### Results for crystals that contain silver: Young's modulus and Fermi velocity

This entry records Young's modulus and Fermi velocity of 11 crystals that contain silver. The values were calculated with r2SCAN, using the unnamed code.

```json
[
  {"crystal": "NiAgRu2", "structure": "P4/mmm", "Young's modulus (GPa)": 214.0, "mean Fermi velocity (×10⁵ m/s)": 3.377},
  {"crystal": "AgMo3", "structure": "Cmmm", "Young's modulus (GPa)": 164.5, "mean Fermi velocity (×10⁵ m/s)": 6.012},
  {"crystal": "AlAgPtRu", "structure": "F-43m", "Young's modulus (GPa)": 159.4, "mean Fermi velocity (×10⁵ m/s)": 3.786},
  {"crystal": "CuAgRu", "structure": "P3m1", "Young's modulus (GPa)": 152.0, "mean Fermi velocity (×10⁵ m/s)": 4.116},
  {"crystal": "TiAl2Ag", "structure": "I-4m2", "Young's modulus (GPa)": 141.9, "mean Fermi velocity (×10⁵ m/s)": 4.120},
  {"crystal": "TaAgPtRu", "structure": "F-43m", "Young's modulus (GPa)": 132.8, "mean Fermi velocity (×10⁵ m/s)": 4.909},
  {"crystal": "AlAg", "structure": "WC type", "Young's modulus (GPa)": 103.7, "mean Fermi velocity (×10⁵ m/s)": 10.757},
  {"crystal": "LuAg", "structure": "CsCl type", "Young's modulus (GPa)": 94.7, "mean Fermi velocity (×10⁵ m/s)": 6.537},
  {"crystal": "CuAgSn", "structure": "half-Heusler", "Young's modulus (GPa)": 64.5, "mean Fermi velocity (×10⁵ m/s)": 12.049},
  {"crystal": "AlCuAg", "structure": "half-Heusler", "Young's modulus (GPa)": 26.3, "mean Fermi velocity (×10⁵ m/s)": 11.904},
  {"crystal": "Ag2AuSn", "structure": "P-6m2", "Young's modulus (GPa)": 23.7, "mean Fermi velocity (×10⁵ m/s)": 12.090}
]
```

Of the crystals listed, NiAgRu2 had the highest Young's modulus, 214.0 GPa, and Ag2AuSn the lowest Young's modulus, 23.7 GPa. In most pairs of crystals, the one with the higher Fermi velocity had the lower Young's modulus. The comparison of AgMo3 with CuAgRu ran the other way. With 6.012 ×10⁵ m/s against 4.116 ×10⁵ m/s, AgMo3 had the higher Fermi velocity, yet its Young's modulus of 164.5 GPa was higher than the 152.0 GPa of CuAgRu. A mean Young's modulus of 164.6 GPa was found for the 4 crystals that contain ruthenium, and of 88.5 GPa for the others.